This section collects surface energy, ionisation energy and electron affinity for 14 films with (11-20) faces. The values are results of PBEsol calculations carried out with the unnamed code.

```
crystal	crystal structure	film	surface energy (J/m²)	ionisation energy (eV)	electron affinity (eV)
BaAgP(11-20)	P6_3/mmc	8.9 Å	0.835	3.309	2.683
MgBe2As2(11-20)	P-3m1	7.5 Å	0.805	4.838	3.776
NaBiO3(11-20)	R-3	5.6 Å	0.746	6.624	5.601
CaSnO3(11-20)	R-3	11.0 Å	1.203	6.348	4.018
NaMoO2(11-20)	R-3m	5.6 Å	0.997	2.071	2.001
AgBr(11-20)	wurtzite	13.1 Å	0.057	6.123	4.662
Sr2Au2AsP(11-20)	P-6m2	11.0 Å	0.891	3.770	3.709
CdGeAsP(11-20)	R3m	10.2 Å	0.311	4.854	4.749
SrMg2As2(11-20)	P-3m1	4.4 Å	0.781	4.368	2.970
Li2TaNbO6(11-20)	R-3	7.7 Å	1.229	6.945	4.157
CaCdGeP2(11-20)	P6_3mc	7.9 Å	0.712	4.621	4.581
GaInSbN(11-20)	R3m	7.7 Å	0.345	4.482	4.377
InF3(11-20)	R-3c	8.1 Å	0.707	9.578	6.460
In2S3(11-20)	R-3c	9.9 Å	0.552	6.155	5.572
```

At the upper end of the electron affinity column stands InF3(11-20) with 6.460 eV. At the lower end stands NaMoO2(11-20) with 2.001 eV. When the crystals are compared pairwise, the one with the larger electron affinity mostly has the higher ionisation energy too. Against this trend, CdGeAsP(11-20) has a larger electron affinity than Li2TaNbO6(11-20) (4.749 eV versus 4.157 eV), and still the ionisation energy of CdGeAsP(11-20) is lower: 4.854 eV against 6.945 eV. The comparison of CaCdGeP2(11-20) with CaSnO3(11-20) also runs against the tendency. Although the electron affinity of CaCdGeP2(11-20) is larger (4.581 eV against 4.018 eV), its ionisation energy of 4.621 eV is lower than the 6.348 eV found for CaSnO3(11-20). Averaged over the 3 crystals that contain indium, the electron affinity is 5.470 eV. For the remaining crystals the average is 3.901 eV.